### Point defects in crystals that contain oxygen: calculated distance to the site's neighbours and maximum gap near the Fermi level

The distance to the site's neighbours and maximum gap near the Fermi level of 10 point defects in crystals that contain oxygen were obtained from PBE calculations performed with VASP and are collected in the table.

```
crystal   crystal structure                                            defect  mean distance to neighbours (Å)  max. gap near the Fermi level (eV)
LiIO3                  P6_3                         W-doped, cell of 30 atoms                           1.8059                                3.28
NaMnO2                 C2/m                        Pt-doped, cell of 32 atoms                           2.0356                                1.03
KLiTa2O6                 R3                         W-doped, cell of 40 atoms                           1.9670                                2.01
ZnO                wurtzite                                          12.5% Ga                           1.9252                                0.51
MgZnO2                 P3m1  11.1% Sb, −1% biaxial strain in the (0001) plane                           2.1857                                1.56
PbTiO3                 P4mm                                          16.7% Ag                           2.5937                                2.09
KNbSO2                 P4mm                        Cs-doped, cell of 30 atoms                           3.1560                                1.65
CuBiSeO              P4/nmm                         S-doped, cell of 32 atoms                           2.3786                                0.31
Ga2O3                  C2/m                                          12.5% Ge                           1.8351                                1.52
Li4GeS3O             Cmc2_1                        Ga-doped, cell of 36 atoms                           1.8892                                1.85
```

The largest distance to the site's neighbours in the table is found for Cs-doped KNbSO2 (3.1560 Å), and the smallest for W-doped LiIO3 (1.8059 Å). For the crystals listed, the distance to the site's neighbours does not follow the maximum gap near the Fermi level in any evident way.